The table below lists the density and mean nearest-neighbour distance of 15 crystals of space group Pnnm, as calculated with MACE-MPA-0 in MACE. The mean atomic mass in the table is not a calculated result but follows from the chemical formula.

```
crystal,density (g/cm³),mean nearest-neighbour distance (Å),mean atomic mass (u)
CoNiSn2,8.5,2.5962,89
OsAs2,11.0,2.4498,113
PdBi2,10.6,2.7793,175
PdSi2,5.6,2.4108,54
FeS2,5.0,2.2187,40
InS,4.9,2.5398,73
Hf2N,13.3,2.2426,124
IrS2,8.5,2.3592,85
NiSb2,7.7,2.5664,101
MgBe2B2O6,3.1,1.5176,15
GaHO2,5.3,1.4116,26
InSe,5.6,2.6655,97
RuP2,6.1,2.2832,54
RuB4,5.9,1.8257,29
CoTe2,8.0,2.5770,105
```

Of the crystals listed, PdBi2 has the largest mean nearest-neighbour distance, 2.7793 Å, and GaHO2 has the smallest mean nearest-neighbour distance, 1.4116 Å. A broad positive relation between mean nearest-neighbour distance and mean atomic mass is observed: a larger mean nearest-neighbour distance mostly goes with a higher mean atomic mass. Compare CoNiSn2 and Hf2N: the mean nearest-neighbour distance is larger for CoNiSn2 (2.5962 Å against 2.2426 Å), whereas the mean atomic mass of CoNiSn2 is lower (89 u against 124 u). This does not follow the tendency. FeS2 and Hf2N have nearly the same mean nearest-neighbour distance (2.2187 Å and 2.2426 Å) but clearly different mean atomic masses (40 u and 124 u).